## Band gaps calculated for crystals that contain potassium

Calculations with TPSS in Quantum ESPRESSO 7.5 give the band gaps of the 10 crystals that contain potassium listed in the table below. The crystal structures had been relaxed beforehand with another method, PBEsol. The mean atomic mass needs no calculation of this kind, since the formula determines it.

| crystal | structure | mean atomic mass (u) | band gap (eV) |
|---|---|---|---|
| K3BrCl2 | I4/mmm | 44.7 | 5.27 |
| K2SiO3 | Cmc2_1 | 25.7 | 4.41 |
| KC | Immm | 25.6 | 3.71 |
| KC | I4_1/acd | 25.6 | 3.70 |
| RbKH2 | P4/mmm | 31.6 | 3.29 |
| Rb3KH4 | Pm-3m | 37.4 | 3.05 |
| K2O | antifluorite | 31.4 | 2.25 |
| KYHg2Cl8 | Cm | 67.7 | 2.16 |
| KAgBr2 | P4/mmm | 76.7 | 1.27 |
| KC | zinc blende | 25.6 | 0.00 |

In this set of crystals, knowing the mean atomic mass tells us little about the band gap. The two show no clear connection. The mean atomic mass of K2SiO3 (25.7 u) is close to that of KC (zinc blende) (25.6 u). Their band gap, however, differs clearly, 4.41 eV against 0.00 eV. The band gap spans a range from 0.00 eV for KC (zinc blende) up to 5.27 eV for K3BrCl2.